Calculations with SG4 in VASP 6.6.1 supplied the bulk modulus and density shown below for 6 crystals of space group P4/mmm.

| crystal | bulk modulus (GPa) | density (g/cm³) |
|---|---|---|
| Al2CoRu | 203.4 | 7.2 |
| Sc2GaCu | 91.7 | 5.3 |
| Sc2GaAg | 89.4 | 5.8 |
| Sc2AlGa | 81.3 | 4.2 |
| Sc2ZnGa | 85.1 | 5.2 |
| Al2RhRu | 217.4 | 8.2 |

At one end of the range stands Al2RhRu, with a density of 8.2 g/cm³. At the other stands Sc2AlGa, with 4.2 g/cm³. A higher density generally goes with a higher bulk modulus in this table, with some exceptions. Compared with Sc2GaCu, Sc2GaAg has the higher density (5.8 g/cm³ against 5.3 g/cm³) and yet the lower bulk modulus (89.4 GPa against 91.7 GPa).